**Results for crystals of space group I-4m2 that contain arsenic: elastic constants C12**

The table below lists the elastic constants C12 of 13 crystals of space group I-4m2 that contain arsenic, calculated with MACE-MPA-0 in MACE 0.3.16. Unlike the other columns, the mean atomic mass is derived from the formula alone and was not calculated.

| crystal | C12 (GPa) | mean atomic mass (u) |
|---|---|---|
| In5Sb2As3 | 22.9 | 104.24 |
| BaCoPdAs2 | 25.6 | 90.51 |
| Ga3Sb2As | 18.7 | 87.94 |
| Ga2InSbAs2 | 20.4 | 87.64 |
| AlIn2As3 | 26.6 | 80.23 |
| In3AsP2 | 33.5 | 80.22 |
| SrTiNiAs2 | 46.5 | 68.80 |
| Al4GaSb2As3 | 29.3 | 64.59 |
| AlGa4As4P | 32.4 | 63.65 |
| Ga3AsP2 | 36.9 | 57.67 |
| Ga5AsP2N2 | 42.7 | 51.35 |
| Al3As2P | 45.5 | 43.63 |
| Al3AsP2 | 44.9 | 36.30 |

In general, the elastic constant C12 is lower where the mean atomic mass is higher, with some exceptions. One departure from the trend concerns SrTiNiAs2 and Ga3AsP2. With a mean atomic mass of 68.80 u, SrTiNiAs2 lies above Ga3AsP2 at 57.67 u, but its elastic constant C12, 46.5 GPa, is higher than that of Ga3AsP2, 36.9 GPa. The comparison of In5Sb2As3 with Ga3Sb2As gives a further counterexample. Here In5Sb2As3 has the higher mean atomic mass (104.24 u versus 87.94 u), and its elastic constant C12, at 22.9 GPa, is nevertheless higher than the value of 18.7 GPa for Ga3Sb2As. Along the series Al3AsP2 44.9 GPa, Ga3AsP2 36.9 GPa, In3AsP2 33.5 GPa, in which a single element is exchanged for the one below it in its group, the elastic constant C12 becomes smaller at each step.